## Computed maximum gap near the Fermi level, maximum shift of a host atom and defect formation energy in point defects in crystals that contain fluorine

Here are the maximum gap near the Fermi level, maximum shift of a host atom and defect formation energy I got for 14 point defects in crystals that contain fluorine. All values were calculated in VASP 6.6.1 with PBEsol.

```
crystal     crystal structure                                                                       defect  max. gap near the Fermi level (eV)  max. shift of a host atom (Å)  defect formation energy (eV)
CaF2                 fluorite                                                  F vacancy, cell of 47 atoms                               5.561                          0.030                           6.6
AlF3                     R-3c                                             H interstitial, cell of 33 atoms                               3.528                          0.080                           2.7
RhF3                     R-3c                                                 Rh vacancy, cell of 31 atoms                               0.348                          0.127                           3.3
CsCaF3       cubic perovskite                                                 Cs vacancy, cell of 34 atoms                               7.092                          0.143                           6.5
SrF2                 fluorite                                            Li interstitial, cell of 25 atoms                               6.500                          0.148                           2.6
PbF2                     Pnma                                    F vacancy (4-fold site), cell of 23 atoms                               2.752                          0.148                           1.4
CrF3                     R-3c                                            Cr interstitial, cell of 33 atoms                               0.755                          0.169                           3.3
CsKH2F4                  I422  Cs-on-K antisite, +1.6% biaxial strain in the (001) plane, cell of 32 atoms                               6.647                          0.200                          -0.2
Cs3HF2                   Immm                                   Cs vacancy (site 2 of 2), cell of 29 atoms                               3.488                          0.342                           2.8
Mg3ZnF8                  Immm                                    F vacancy (site 2 of 3), cell of 35 atoms                               3.298                          0.451                           6.0
NaBiF6                  Fm-3m                                            Bi interstitial, cell of 33 atoms                               3.850                          0.492                          -3.7
BaBrF                  P4/nmm                                            Br interstitial, cell of 25 atoms                               2.972                          0.561                           2.2
KMgF3        cubic perovskite                                             O interstitial, cell of 41 atoms                               3.333                          1.111                           3.4
CsBe2BO3F2                R32                                            Be interstitial, cell of 37 atoms                               3.042                          1.196                           3.3
```

The lowest defect formation energy belonged to the Bi interstitial in NaBiF6 (-3.7 eV) and the highest defect formation energy to the F vacancy in CaF2 (6.6 eV). Across these crystals, knowing the maximum shift of a host atom told little about the defect formation energy.

All defects were treated as neutral, with energies referenced to exchanging atoms with the pure elements.